Results for films with (100) faces: mean nearest-neighbour distance and surface energy

Listed below are the mean nearest-neighbour distance and surface energy of 10 films with (100) faces. The numbers come from calculations with SevenNet-0 as the method and SevenNet as the code.

| crystal | crystal structure | film | mean nearest-neighbour distance (Å) | surface energy (J/m²) |
|---|---|---|---|---|
| Ti5WC6(100) | C2/m | 19.2 Å | 2.12 | 1.9 |
| HfNF(100) | Pmn2_1 | 6.6 Å | 1.99 | 1.3 |
| MoO2(100) | P4_2/mnm | 4.7 Å | 1.98 | 1.2 |
| Co2SiGe(100) | P2_1 | 4.5 Å | 2.34 | 1.0 |
| MnO2(100) | rutile | 8.9 Å | 1.88 | 1.0 |
| LaFeGe3(100) | I4mm | 6.5 Å | 2.50 | 0.9 |
| LaMnAs(100) | P4/nmm | 6.0 Å | 2.67 | 0.9 |
| SnO2(100) | P4_2/nmc | 14.4 Å | 2.08 | 0.8 |
| CdHgS2(100) | Pmn2_1 | 12.7 Å | 2.53 | 0.2 |
| LiCuO2(100) | C2/m | 10.0 Å | 1.91 | 0.2 |

The mean nearest-neighbour distance and the surface energy show no clear relation in this table. LaFeGe3(100) and CdHgS2(100) sit almost level in mean nearest-neighbour distance (2.50 Å and 2.53 Å), while their surface energy values, 0.9 J/m² and 0.2 J/m², are well apart.